### A table of films with (001) faces that contain ruthenium and their density of states near the Fermi level and mean nearest-neighbour distance

The table below lists the density of states near the Fermi level and mean nearest-neighbour distance of 12 films with (001) faces that contain ruthenium. All values were calculated with PBE in Quantum ESPRESSO 7.5.

```
crystal          crystal structure                     film  DOS within 0.2 eV of the Fermi level (states/eV per atom)  mean nearest-neighbour distance (Å)
RuO2(001)                   rutile                    6.2 Å                                                       0.61                                1.871
Ti2Ru2SiC(001)                   –    7 Å, C at the surface                                                       0.70                                2.187
TiRuSi(001)                      –   7 Å, Si at the surface                                                       1.06                                2.429
FeCo2Ni2Ru(001)                  –  12 Å, Ru at the surface                                                       1.24                                2.450
Ti2PtRu2Si(001)                  –   7 Å, Pt at the surface                                                       0.69                                2.469
Co5Ru(001)                    P2/m                   12.4 Å                                                       1.06                                2.477
AlCo2Ru2(001)                    –   7 Å, Co at the surface                                                       1.50                                2.534
Co2Ru3(001)                      –  10 Å, Co at the surface                                                       1.67                                2.546
AlCu2Ru2(001)                    –   7 Å, Cu at the surface                                                       1.14                                2.588
Ru(001)                        fcc                   15.2 Å                                                       1.37                                2.621
Cu2Ru3(001)                      –  10 Å, Cu at the surface                                                       1.37                                2.627
Ru3Mo2(001)                      –  10 Å, Mo at the surface                                                       1.21                                2.685
```

The highest density of states near the Fermi level belongs to Co2Ru3(001) (1.67 states/eV per atom), and the lowest to RuO2(001) (0.61 states/eV per atom). As a general tendency, the mean nearest-neighbour distance is larger where the density of states near the Fermi level is higher.

The trend is not followed by AlCo2Ru2(001) and Ru3Mo2(001). The density of states near the Fermi level of AlCo2Ru2(001) is higher (1.50 states/eV per atom, against 1.21 states/eV per atom for Ru3Mo2(001)), while the mean nearest-neighbour distance of AlCo2Ru2(001), at 2.534 Å, is smaller than the 2.685 Å of Ru3Mo2(001). Averaged over the 3 crystals that contain titanium, the density of states near the Fermi level is 0.82 states/eV per atom. Over all the others, it is 1.24 states/eV per atom.